The table lists the maximum atomic spin moment, density of states near the Fermi level, change in volume per atom and distance to the site's neighbours of 10 point defects in crystals that contain nickel, as calculated with PBE in VASP 6.6.1.

\begin{tabular}{lrrrrrr}
\hline
crystal & crystal structure & defect & max. spin moment of an atom (μB) & DOS within 0.4 eV of the Fermi level (states/eV per atom) & change in volume (\%) & mean distance to neighbours (Å) \\
\hline
Ni & fcc & Mo-doped, cell of 27 atoms & 0.621 & 1.5 & 1.307 & 2.5048 \\
LaNi5 & P6/mmm & 16.7\% Y & 0.351 & 1.1 & -0.842 & 3.0553 \\
NiMoSi & half-Heusler & As-doped, cell of 24 atoms & 1.217 & 1.0 & 0.774 & 2.4621 \\
FeCo2Ni & P4/mmm & 25\% Zn & 2.647 & 0.9 & 1.248 & 2.5344 \\
GaNi3 & Cu3Au type & Bi-doped, cell of 32 atoms & 0.268 & 0.9 & 2.803 & 2.6467 \\
FeNiPt2 & P4/mmm & 25\% Cu & 3.139 & 0.9 & -0.485 & 2.6978 \\
Fe2Ni & I4/mmm & 20\% Zn & 2.534 & 0.8 & 1.315 & 2.5438 \\
MnNiGe & P6\_3/mmc & 25\% Al, −2\% biaxial strain in the (0001) plane & 2.916 & 0.7 & -0.004 & 2.3111 \\
CrNiAs & P-62m & Zn-doped, cell of 27 atoms & 3.140 & 0.6 & 0.219 & 2.4758 \\
MnNiSb & half-Heusler & Zn-doped, cell of 24 atoms & 3.831 & 0.3 & 3.127 & 2.6878 \\
\hline
\end{tabular}

Where the maximum atomic spin moment is larger, the density of states near the Fermi level is mostly lower. This tendency is not followed by Mo-doped Ni and Bi-doped GaNi3. Although Mo-doped Ni has the larger maximum atomic spin moment (0.621 μB, compared with 0.268 μB for Bi-doped GaNi3), its density of states near the Fermi level of 1.5 states/eV per atom is higher than the 0.9 states/eV per atom of Bi-doped GaNi3. The largest maximum atomic spin moment in the table is found for Zn-doped MnNiSb (3.831 μB), the smallest for Bi-doped GaNi3 (0.268 μB).